The table below gives calculated band gap and formation energy for 10 crystals of space group Pc that contain sulfur, obtained with PBEsol as implemented in Quantum ESPRESSO. Unlike the other columns, the mean atomic mass comes straight from the composition and involves no calculation of the crystal.

| crystal | mean atomic mass (u) | band gap (eV) | formation energy (eV/atom) |
|---|---|---|---|
| Pd2TeS3 | 72.77 | 0.00 | −0.2631 |
| Pd2SeS3 | 64.67 | 0.00 | −0.3083 |
| HfVS4 | 59.61 | 0.00 | −1.0872 |
| HfSnS4 | 70.91 | 0.34 | −0.9251 |
| Fe2GeSeS2 | 54.57 | 0.35 | −0.5271 |
| HfTiS4 | 59.10 | 0.45 | −1.3610 |
| CaZrAu2S4 | 81.69 | 1.15 | −1.0267 |
| CaLi2ZrS4 | 34.18 | 1.65 | −1.6491 |
| GeSeS | 61.22 | 1.75 | −0.2778 |
| BaHg2Si2S7 | 68.26 | 1.84 | −0.7288 |

Averaged over the 3 entries that contain hafnium, the band gap is 0.26 eV, compared with 0.96 eV for the rest. Sorting by band gap does not bring the values of formation energy into any recognisable order.